Values of minimum direct gap and electron affinity in films with (100) faces

Calculations with PBE, run in Quantum ESPRESSO, provide the minimum direct gap and electron affinity of the 12 films with (100) faces below. The calculations use crystal structures relaxed beforehand with another method, PBEsol.

```json
[
  {"crystal": "RbLiS(100)", "crystal structure": "P4/nmm", "film": "13.1 Å", "minimum direct gap (eV)": 2.4, "electron affinity (eV)": 1.53},
  {"crystal": "Si2Ge2PN3O2(100)", "crystal structure": "–", "film": "10 Å, P at the surface", "minimum direct gap (eV)": 2.0, "electron affinity (eV)": 3.74},
  {"crystal": "Si2CN4(100)", "crystal structure": "Aea2", "film": "13.8 Å", "minimum direct gap (eV)": 3.8, "electron affinity (eV)": 2.80},
  {"crystal": "NaLiAsPN4(100)", "crystal structure": "I-4", "film": "12.4 Å", "minimum direct gap (eV)": 1.2, "electron affinity (eV)": 3.30},
  {"crystal": "Al5Sb3As2(100)", "crystal structure": "I-4m2", "film": "8.5 Å", "minimum direct gap (eV)": 1.0, "electron affinity (eV)": 4.18},
  {"crystal": "Pb5Te2Se3(100)", "crystal structure": "C2/m", "film": "12.7 Å", "minimum direct gap (eV)": 1.0, "electron affinity (eV)": 3.81},
  {"crystal": "HfO2(100)", "crystal structure": "P4_2/nmc", "film": "5.3 Å", "minimum direct gap (eV)": 2.5, "electron affinity (eV)": 2.08},
  {"crystal": "HfGeO4(100)", "crystal structure": "Cmmm", "film": "9.8 Å", "minimum direct gap (eV)": 0.8, "electron affinity (eV)": 6.86},
  {"crystal": "ZrO2(100)", "crystal structure": "P4_2/nmc", "film": "9.0 Å", "minimum direct gap (eV)": 3.1, "electron affinity (eV)": 2.02},
  {"crystal": "K2HgO2(100)", "crystal structure": "I4/mmm", "film": "7.8 Å", "minimum direct gap (eV)": 1.3, "electron affinity (eV)": 1.50},
  {"crystal": "Bi2Se2O(100)", "crystal structure": "P4/nmm", "film": "8.1 Å", "minimum direct gap (eV)": 0.9, "electron affinity (eV)": 4.40},
  {"crystal": "SiO2(100)", "crystal structure": "P4_32_12", "film": "7.6 Å", "minimum direct gap (eV)": 5.7, "electron affinity (eV)": 2.30}
]
```

- As a rule, the minimum direct gap is smaller where the electron affinity is larger, with some exceptions.
- Against the trend, the minimum direct gap of Si2CN4(100) is larger than that of K2HgO2(100), 3.8 eV against 1.3 eV, although its electron affinity is larger, 2.80 eV against 1.50 eV.
- The mean minimum direct gap is 3.8 eV for the 3 crystals that contain silicon and 1.6 eV for all other entries.